Debye temperature and minimum optical phonon frequency of crystals that contain lead

To get a feel for how such data can be read, we start from a table of 8 crystals that contain lead. Their Debye temperature and minimum optical phonon frequency were calculated with PET-MAD-S 1.6 in UPET.

| crystal | structure | elastic Debye temperature (K) | min. optical phonon at Γ (cm⁻¹) |
|---|---|---|---|
| TlPbI3 | Pnma | 101.5 | 12 |
| Cd5Pb3Te8 | Cm | 122.0 | 14 |
| Pb6TeSe2S3 | C2/m | 182.4 | 31 |
| BaW2PbO8 | I-4 | 197.7 | 37 |
| Si5Ge2Pb5 | Pmm2 | 201.0 | 14 |
| GePb4C3 | Amm2 | 220.3 | 36 |
| CaAl4PbSe8 | P422 | 238.2 | 28 |
| Si3Pb3N8 | R3 | 354.8 | 64 |

Reading down the column, we find that the minimum optical phonon frequency is highest for Si3Pb3N8, at 64 cm⁻¹, and lowest for TlPbI3, at 12 cm⁻¹. There is a clear trend between the Debye temperature and the minimum optical phonon frequency. On the whole, the crystals with a higher Debye temperature also show a higher minimum optical phonon frequency.

Not every pair follows the trend, however. CaAl4PbSe8 has a higher Debye temperature than BaW2PbO8, with 238.2 K compared with 197.7 K, but its minimum optical phonon frequency of 28 cm⁻¹ is lower than the 37 cm⁻¹ of BaW2PbO8. The Debye temperature of BaW2PbO8 (197.7 K) is almost equal to that of Si5Ge2Pb5 (201.0 K), and yet their values of minimum optical phonon frequency are clearly apart: 37 cm⁻¹ for BaW2PbO8 and 14 cm⁻¹ for Si5Ge2Pb5.